### Density of states near the Fermi level and work function of films that contain nickel

Below, density of states near the Fermi level and work function for 9 films that contain nickel. All of it was calculated in CP2K at the LDA level. Structure relaxation was done first, with PBE, and the values here build on those structures.

```json
[
  {"crystal": "CoNiSi4(100)", "crystal structure": "Pmmn", "film": "7.6 Å", "DOS within 0.2 eV of the Fermi level (states/eV per atom)": 0.43, "work function (eV)": 5.15},
  {"crystal": "CoNiSi2(110)", "crystal structure": "Pmm2", "film": "4.4 Å", "DOS within 0.2 eV of the Fermi level (states/eV per atom)": 0.78, "work function (eV)": 5.11},
  {"crystal": "FeNi(101)", "crystal structure": "P4/mmm", "film": "6.2 Å", "DOS within 0.2 eV of the Fermi level (states/eV per atom)": 0.96, "work function (eV)": 4.89},
  {"crystal": "InNiCu(11-20)", "crystal structure": "P3m1", "film": "6.5 Å", "DOS within 0.2 eV of the Fermi level (states/eV per atom)": 0.59, "work function (eV)": 4.77},
  {"crystal": "CoNiSi3Ge(11-20)", "crystal structure": "R3m", "film": "3.9 Å", "DOS within 0.2 eV of the Fermi level (states/eV per atom)": 0.53, "work function (eV)": 4.71},
  {"crystal": "CoNiSiGe(010)", "crystal structure": "Pmn2_1", "film": "15.9 Å", "DOS within 0.2 eV of the Fermi level (states/eV per atom)": 0.67, "work function (eV)": 4.71},
  {"crystal": "TiNiSi(100)", "crystal structure": "Pnma", "film": "6.2 Å", "DOS within 0.2 eV of the Fermi level (states/eV per atom)": 0.87, "work function (eV)": 4.69},
  {"crystal": "Ga2Ni3Sb2(001)", "crystal structure": "C2/m", "film": "10.3 Å", "DOS within 0.2 eV of the Fermi level (states/eV per atom)": 0.43, "work function (eV)": 4.33},
  {"crystal": "LaNi2P2(100)", "crystal structure": "I4/mmm", "film": "4.0 Å", "DOS within 0.2 eV of the Fermi level (states/eV per atom)": 0.58, "work function (eV)": 3.77}
]
```

Knowing the density of states near the Fermi level here tells you little about the work function. Compare InNiCu(11-20) and LaNi2P2(100): the density of states near the Fermi level is almost equal (0.59 states/eV per atom against 0.58 states/eV per atom), the work function is not (4.77 eV against 3.77 eV).